This table gathers calculated density and Poisson's ratio for 13 crystals of three elements. The calculations were done in GPAW with r2SCAN+D3(BJ).

| crystal | structure | density (g/cm³) | Poisson's ratio |
|---|---|---|---|
| In2SeS | Cm | 5.626 | 0.252 |
| Ga2SeS | Cm | 4.509 | 0.244 |
| Al2SeS | Cm | 2.824 | 0.247 |
| Na4H3F | Pm-3m | 1.835 | 0.183 |
| AlInTe2 | P-6m2 | 4.934 | 0.246 |
| AlGa2As3 | I-4m2 | 4.788 | 0.249 |
| SiBiTe3 | P-31m | 6.147 | 0.268 |
| GaIn3Sb4 | Amm2 | 5.700 | 0.284 |
| In2TeSe | P6_3mc | 5.573 | 0.258 |
| Ga4Se3S | Cm | 4.777 | 0.244 |
| In4Se3S | P3m1 | 5.306 | 0.263 |
| K3NaH4 | Pm-3m | 1.502 | 0.194 |
| Al2TeSe | P6_3mc | 3.855 | 0.248 |

The density and the Poisson's ratio mostly rise together here. Ga4Se3S and Al2SeS go against this. Although Ga4Se3S has the higher density of the two, 4.777 g/cm³ against 2.824 g/cm³, its Poisson's ratio is lower, 0.244 against 0.247.